# Electron affinity and layer spacing of sheets that contain selenium

Using GPAW and LDA, the electron affinity and layer spacing were calculated for 13 sheets that contain selenium. The results are tabulated below.

```
crystal                      form  electron affinity (eV)  layer spacing (Å)
Bi2TeSe2                 2 layers                   5.055              9.494
AlSe                     2 layers                   4.210              8.090
GaInSe2                  2 layers                   4.715              7.997
Al2SeS                   4 layers                   4.396              7.912
Ga2SeS                   4 layers                   4.272              7.864
GaSe         parallel, Se over Ga                   4.096              7.862
WTeSe                    2 layers                   3.564              6.425
WSe2                     3 layers                   4.035              6.412
MoSe2                    5 layers                   4.383              6.335
WSeS                     4 layers                   3.878              6.207
HfSe2                    4 layers                   5.382              5.990
HfSeS     turned 180°, Se over Hf                   5.341              5.949
ZrSe2                    4 layers                   5.543              5.948
```

The largest layer spacing in the table belongs to Bi2TeSe2 (9.494 Å), and the smallest to ZrSe2 (5.948 Å). The layer spacings and electron affinities listed here do not follow each other in any evident way.